### Calculated mean nearest-neighbour distance and elastic constant C12 of crystals of space group P4mm that contain silver

This table covers 9 crystals of space group P4mm that contain silver. For each, it gives the mean nearest-neighbour distance and elastic constant C12, calculated with PET-OMat-S in UPET 0.3.1. Whether every crystal here can be made is not settled by these calculations. Some are hypothetical.

| crystal | mean nearest-neighbour distance (Å) | C12 (GPa) |
|---|---|---|
| NaYInAg | 3.17 | 25 |
| Cd3CoAgAu3 | 2.88 | 81 |
| NaLiAg2Se2 | 2.80 | 16 |
| Cd3CoAgPt3 | 2.79 | 90 |
| Cd3CoAgRu3 | 2.71 | 83 |
| TiCuAgW | 2.69 | 179 |
| CuAgIrRu | 2.66 | 83 |
| CoCu2Ag3 | 2.63 | 73 |
| Co2NiAg | 2.48 | 77 |

In this table, mean nearest-neighbour distance and elastic constant C12 show no clear relation. The mean nearest-neighbour distance of Cd3CoAgRu3 (2.71 Å) is close to that of TiCuAgW (2.69 Å). The elastic constant C12, however, is 83 GPa for Cd3CoAgRu3 and 179 GPa for TiCuAgW.